This data set lists the electron affinity and minimum direct gap of 15 films with (110) faces, all calculated with PBE0@PBE in GPAW. Structural relaxation was done in a separate, earlier step with PBE, and the values here were computed on the resulting structures.

```
crystal,crystal structure,film,electron affinity (eV),minimum direct gap (eV)
GaN(110),zinc blende,9.7 Å,3.702,3.317
GaAs(110),zinc blende,16.3 Å,3.675,1.932
CsKSnCl6(110),F-43m,3.7 Å,3.391,5.150
ZnTe(110),zinc blende,13.1 Å,3.035,3.058
MgZnO2(110),P4/mmm,8.6 Å,2.779,4.743
Al3PN2(110),Cmc2_1,15.1 Å,2.652,4.302
LiZnP(110),half-Heusler,18.3 Å,2.402,2.827
TlI(110),rock salt,10.1 Å,2.300,4.040
MgO(110),rock salt,12.0 Å,2.008,4.374
LaNO4(110),I4_1/amd,10.0 Å,1.796,6.063
Y2Si2O7(110),C2/m,5.4 Å,1.698,6.145
Cs2GeF6(110),Fm-3m,13.0 Å,1.409,8.867
CaO(110),rock salt,10.2 Å,0.958,4.343
Rb2BrCl(110),P4/mmm,11.6 Å,0.940,5.771
KCl(110),–,"11 Å, K at the surface",0.912,6.304
```

The electron affinities and minimum direct gaps in the table broadly move in opposite directions, so that a crystal with a larger electron affinity usually has a smaller minimum direct gap. Set against TlI(110), CsKSnCl6(110) breaks the pattern: with 3.391 eV its electron affinity is larger than the 2.300 eV of TlI(110), but with 5.150 eV its minimum direct gap is larger than the 4.040 eV of TlI(110). The minimum direct gap ranges from 1.932 eV for GaAs(110) up to 8.867 eV for Cs2GeF6(110). Taken together, the 3 crystals in the table that contain zinc reach a mean minimum direct gap of 3.543 eV, while the others average 5.051 eV.